Collected below are the formation energy, effective electron mass, minimum direct gap and volume per atom of 8 crystals that contain tin, obtained from PBEsol calculations carried out with VASP.

```
crystal     structure  formation energy (eV/atom)  electron mass (mₑ)  minimum direct gap (eV)  volume per atom (Å³)
TiSiGeSnO8       Imm2                       −2.31               1.415                      1.9                 9.945
HfSiSn2O8        Pmmm                       −2.35               0.284                      1.6                11.252
Mg4ZrSnO8       F-43m                       −2.71               0.322                      2.6                11.373
BaHf2SnO6        Pmm2                       −3.06               0.881                      3.2                14.137
LaTaSn2O6        C2/m                       −2.37               0.408                      1.9                15.327
ZrSnSe4           I-4                       −0.58               0.669                      1.1                30.363
Cs6ZnSnSe6         Cm                       −1.03               0.388                      1.5                39.542
Cs2BaSnI6        P4/m                       −1.47               0.256                      1.6                49.787
```

At the upper end of the formation energy values stands ZrSnSe4 with −0.58 eV/atom. The lower end is held by BaHf2SnO6, with −3.06 eV/atom. Broadly speaking, formation energy and minimum direct gap move in opposite directions: the crystals whose formation energy is higher mostly show a smaller minimum direct gap. The tendency is not without exceptions. Thus TiSiGeSnO8 has a higher formation energy than HfSiSn2O8 (−2.31 eV/atom against −2.35 eV/atom), yet its minimum direct gap is larger: 1.9 eV compared with 1.6 eV. Splitting the table, one finds a mean formation energy of −2.56 eV/atom among the 5 crystals that contain oxygen and of −1.03 eV/atom among the others.